## Mean nearest-neighbour distance and density of states near the Fermi level for a set of films with (001) faces that contain cobalt

This table gives the mean nearest-neighbour distance and density of states near the Fermi level of 10 films with (001) faces that contain cobalt, as obtained from PBEsol calculations carried out in GPAW.

```
crystal          crystal structure                     film  mean nearest-neighbour distance (Å)  DOS within 0.2 eV of the Fermi level (states/eV per atom)
CoPt(001)                     Pmma                    9.1 Å                                 2.56                                                        1.2
Hf3Co2Ge3(001)                Cmcm                    6.6 Å                                 2.50                                                        1.0
AlCoRu(001)                   Cmcm                    6.4 Å                                 2.44                                                        1.3
Co(001)                        fcc                   13.8 Å                                 2.43                                                        1.2
FeCo(001)                     Imma                    7.9 Å                                 2.39                                                        0.8
CoPtSiGe(001)                 P2_1                   16.5 Å                                 2.36                                                        0.4
CoNi2PtSi4(001)             P2_1/m                    7.7 Å                                 2.31                                                        0.5
CoNi2Si6(001)                 Immm                   22.7 Å                                 2.30                                                        0.2
Co4AsP3(001)                     –  11 Å, As at the surface                                 2.19                                                        0.5
CoWB(001)                     Pnma                    6.6 Å                                 2.12                                                        0.9
```

Looking down the table, one sees that the density of states near the Fermi level mostly follows the mean nearest-neighbour distance: crystals with a larger mean nearest-neighbour distance usually have a higher density of states near the Fermi level. CoPtSiGe(001) is an exception to this trend: its mean nearest-neighbour distance is larger than that of CoWB(001) (2.36 Å against 2.12 Å), yet its density of states near the Fermi level is lower (0.4 states/eV per atom against 0.9 states/eV per atom). Among the crystals in the table, AlCoRu(001) has the highest density of states near the Fermi level (1.3 states/eV per atom) and CoNi2Si6(001) has the lowest density of states near the Fermi level (0.2 states/eV per atom). The 3 crystals that contain silicon have a mean density of states near the Fermi level of 0.4 states/eV per atom, compared with 1.0 states/eV per atom for the remaining crystals.